Crystals of three elements, with minimum direct gaps

Given below are minimum direct gaps of 15 crystals of three elements, as calculated with r2SCAN using VASP 6.6.1. The crystal structures had been relaxed with a different method, PBE, before these calculations. The mean atomic mass is not a calculated result. It follows from the formula.

```
crystal,mean atomic mass (u),minimum direct gap (eV)
Si5Ge8Sn3 (Pmm2),67,0.16
TaNbN2 (C2),75,0.78
CdSnO2 (I4mm),66,1.09
SrPbO3 (Cmcm),69,1.14
Y2Te2O (P-6m2),90,1.26
Sr4P2O (I4/mmm),61,1.64
CsGeCl3 (R3m),62,2.42
Mg2TeS (Cm),52,2.49
Hf3SnO8 (Pmm2),65,3.21
Ba2SnO4 (I4/mmm),65,3.32
BaTiO3 (R3m),47,3.43
Si3SnO8 (Fmm2),28,4.02
CsNbO3 (R3m),55,4.09
BeSO4 (F-43m),18,6.69
NaYF4 (R-3m),31,7.46
```

Where the mean atomic mass is higher, the minimum direct gap is usually smaller. The trend is not followed by Y2Te2O and Si5Ge8Sn3. The mean atomic mass of Y2Te2O is higher (90 u, against 67 u for Si5Ge8Sn3), while the minimum direct gap of Y2Te2O, at 1.26 eV, is larger than the 0.16 eV of Si5Ge8Sn3. One more exception concerns Hf3SnO8 and Sr4P2O. The mean atomic mass is higher for Hf3SnO8 (65 u) than for Sr4P2O (61 u), while the minimum direct gap of Hf3SnO8 (3.21 eV) is larger than that of Sr4P2O (1.64 eV). At 7.46 eV, the minimum direct gap of NaYF4 is the largest in the table. The smallest is that of Si5Ge8Sn3, at 0.16 eV.